# Shear modulus and transverse speed of sound across crystals that contain silver

Computed with LDA (CP2K 2026.2): shear modulus and transverse speed of sound for 13 crystals that contain silver. Mean atomic masses are from the formulas, not from the runs.

```
crystal,structure,shear modulus (GPa),transverse speed of sound (km/s),mean atomic mass (u)
Ag2HgSiTe4,I-42m,15.6,1.5,119
TlAgSe2,I-42d,13.7,1.4,118
Ag2HgSnSe4,I-42m,14.6,1.5,106
AlGaCuAgTe4,I-4,22.2,2.0,97
Al2CuAgTe4,I-42m,22.3,2.0,92
YInAg2Se4,I-4,7.3,1.2,92
GaCd2AgSe4,I-42m,18.4,1.8,90
GaCd2AgSe2S2,Fmm2,19.1,1.9,78
Al2GaAg3Se6,C2,19.7,1.9,77
AlAg,P-3m1,27.0,2.0,67
AlCuAg,P3m1,40.7,2.3,66
Zn2GaAgS4,I-42m,30.6,2.6,55
RbKAlAgF6,F-43m,17.7,2.0,37
```

The transverse speed of sound ranges from 1.2 km/s for YInAg2Se4 to 2.6 km/s for Zn2GaAgS4. The transverse speed of sound and the shear modulus tend to move together: higher transverse speed of sound, higher shear modulus.

RbKAlAgF6 breaks the pattern relative to Al2GaAg3Se6, with a higher transverse speed of sound (2.0 km/s vs 1.9 km/s) but a lower shear modulus (17.7 GPa vs 19.7 GPa). Split the table: the 6 crystals that contain selenium average 1.6 km/s in transverse speed of sound, the others 2.1 km/s.